**Calculated band gap and density of crystals of space group I-42m**

Below are the band gap and density of 16 crystals of space group I-42m. All values were calculated at the PBEsol level with VASP.

| crystal | band gap (eV) | density (g/cm³) |
|---|---|---|
| MnTl2GeTe4 | 0.0 | 7.4 |
| KLaNb2O6 | 0.0 | 6.0 |
| Mn2AlAgO4 | 0.0 | 5.1 |
| Hf3TiS8 | 0.6 | 6.0 |
| KZr2BiO6 | 2.4 | 6.4 |
| ZrHf2SiO8 | 4.2 | 8.0 |
| BaNbAl2O6 | 0.0 | 6.0 |
| CaHfAl2O6 | 3.1 | 6.3 |
| AlIn3Se4 | 0.0 | 5.6 |
| Al3GaTe4 | 0.0 | 5.3 |
| Al3Co4SiGe4 | 0.0 | 6.2 |
| ZrPbBi2O6 | 0.1 | 8.6 |
| CaCu2GeSe4 | 0.6 | 4.9 |
| Zr3TiS8 | 0.6 | 4.0 |
| CdAg2SnSe4 | 0.0 | 5.8 |
| Cu3BiO4 | 0.0 | 8.3 |

At the upper end of the density values is ZrPbBi2O6 with 8.6 g/cm³. At the lower end is Zr3TiS8 with 4.0 g/cm³. Within this table, knowing the band gap of a crystal tells one little about its density. Of the crystals listed, 3 contain bismuth. Their mean density is 7.8 g/cm³, while the others have a mean of 5.9 g/cm³.